### Mean nearest-neighbour distance and surface energy calculated for films with (110) faces

Calculated values of the mean nearest-neighbour distance and surface energy are reported for 7 films with (110) faces. All calculations were performed with UPET 0.3.1 at the PET-OMAD-S level.

| crystal | crystal structure | film | mean nearest-neighbour distance (Å) | surface energy (J/m²) |
|---|---|---|---|---|
| NaBi(110) | P4/mmm | 4.8 Å | 3.2190 | 0.27 |
| SrTe(110) | rock salt | 9.4 Å | 3.1993 | 0.59 |
| Ba2LiOsO6(110) | Fm-3m | 5.7 Å | 2.0232 | 0.68 |
| InP(110) | rock salt | 9.8 Å | 2.6577 | 0.78 |
| HfFeSe(110) | half-Heusler | 4.1 Å | 2.3342 | 1.37 |
| AlCu2Mo(110) | P4/mmm | 5.9 Å | 2.4949 | 1.91 |
| Sc2Al2InN5(110) | C2/m | 5.9 Å | 1.9331 | 2.13 |

A higher surface energy is generally accompanied by a smaller mean nearest-neighbour distance, although the trend is not strict. An exception is provided by AlCu2Mo(110) and Ba2LiOsO6(110): AlCu2Mo(110) has the higher surface energy (1.91 J/m² against 0.68 J/m²), yet its mean nearest-neighbour distance is larger (2.4949 Å against 2.0232 Å). With 2.13 J/m², the surface energy of Sc2Al2InN5(110) is the highest in the set. The lowest surface energy, 0.27 J/m², is calculated for NaBi(110).